Bulk modulus, elastic constant C33 and elastic constant C13 for a set of crystals that contain carbon

For 10 crystals that contain carbon, the table gives the bulk modulus, elastic constant C33 and elastic constant C13 as calculated with PET-OMat-S. The calculations were run in UPET 0.3.1.

| crystal | structure | bulk modulus (GPa) | C33 (GPa) | C13 (GPa) |
|---|---|---|---|---|
| TiTa2WC2N2 | P3m1 | 290 | 562 | 227 |
| Ta6CN2 | P-31m | 279 | 435 | 208 |
| TiNb2CN2 | P-6m2 | 273 | 688 | 122 |
| CrMoC2 | R-3m | 252 | 371 | 181 |
| Hf2Ti2CN3 | R3m | 249 | 438 | 152 |
| NbAlC2 | P4/mmm | 242 | 429 | 132 |
| ZrHf2CN2 | I4/mmm | 241 | 495 | 110 |
| Hf2W2C3 | R-3m | 237 | 382 | 158 |
| LuFe2B2C | I4/mmm | 176 | 381 | 87 |
| Ge2SnPb2C | I-4m2 | 49 | 67 | 39 |

The lowest elastic constant C13 belongs to Ge2SnPb2C, at 39 GPa. The highest belongs to TiTa2WC2N2, at 227 GPa. Crystals with a higher bulk modulus mostly have a higher elastic constant C13 as well. TiNb2CN2 and Hf2W2C3 go against this. The bulk modulus of TiNb2CN2 is higher (273 GPa against 237 GPa), but its elastic constant C13 is lower than that of Hf2W2C3 (122 GPa against 158 GPa).